## Computed density, density of states near the Fermi level and mean nearest-neighbour distance across crystals of space group Cmcm

We calculated the density, density of states near the Fermi level and mean nearest-neighbour distance for 10 crystals of space group Cmcm using PBEsol in the unnamed plane-wave code, and the results are gathered in the table. Keep in mind that the mean atomic mass is simply worked out from the formula and is not an output of the calculations.

```
crystal  density (g/cm³)  DOS within 0.2 eV of the Fermi level (states/eV per atom)  mean atomic mass (u)  mean nearest-neighbour distance (Å)
Ta3Mo             15.605                                                       1.01                159.70                               2.7851
ScZnAu             9.688                                                       0.41                102.44                               2.7313
Nb3Mo              9.238                                                       1.05                 93.67                               2.7747
TaSi2              8.910                                                       0.42                 79.04                               2.5137
V3Mo               7.657                                                       1.31                 62.19                               2.5450
YSi                4.611                                                       0.53                 58.50                               2.7035
TiCu2              7.541                                                       0.55                 58.32                               2.5514
ScZnNi             6.258                                                       0.60                 56.34                               2.5400
ZrV2C              6.814                                                       0.74                 51.28                               2.2609
VSi2               4.657                                                       0.56                 35.70                               2.4473
```

By and large, the mean atomic mass and the mean nearest-neighbour distance rise together here: where the mean atomic mass is higher, the mean nearest-neighbour distance is usually larger too. There are exceptions, TaSi2 among them. Its mean atomic mass (79.04 u) is higher than that of TiCu2 (58.32 u), while its mean nearest-neighbour distance (2.5137 Å) is smaller than that of TiCu2 (2.5514 Å). The largest mean nearest-neighbour distance in the table belongs to Ta3Mo, at 2.7851 Å. At the other end, ZrV2C has the smallest mean nearest-neighbour distance, at 2.2609 Å.